### Crystals of space group P-3m1: density of states near the Fermi level and volume per atom

Here are the calculated density of states near the Fermi level and volume per atom of 12 crystals of space group P-3m1. Method: HSE06, run in the unnamed code.

```
crystal   DOS within 0.2 eV of the Fermi level (states/eV per atom)  volume per atom (Å³)
In3Rh2                                                        0.533                  19.1
Ta4W5                                                         0.589                  16.7
Al3Pt2                                                        0.158                  15.9
Al3Ir2                                                        0.429                  15.4
Al3Ru2                                                        0.233                  15.1
Ti2Nb4C3                                                      0.630                  13.6
Ti3SbO2                                                       0.546                  12.6
Ti3C2                                                         0.499                  11.9
AlCo2Si2                                                      0.219                  11.9
Ti3AsO2                                                       0.586                  11.7
Ti3PO2                                                        0.574                  11.3
Ti3NO2                                                        0.323                   9.5
```

Across the table, the volume per atom ranges from 9.5 Å³ for Ti3NO2 to 19.1 Å³ for In3Rh2. Knowing the density of states near the Fermi level of a crystal here does not tell much about its volume per atom. Of the crystals, 6 contain titanium. Their mean volume per atom is 11.8 Å³, against 15.7 Å³ for the others.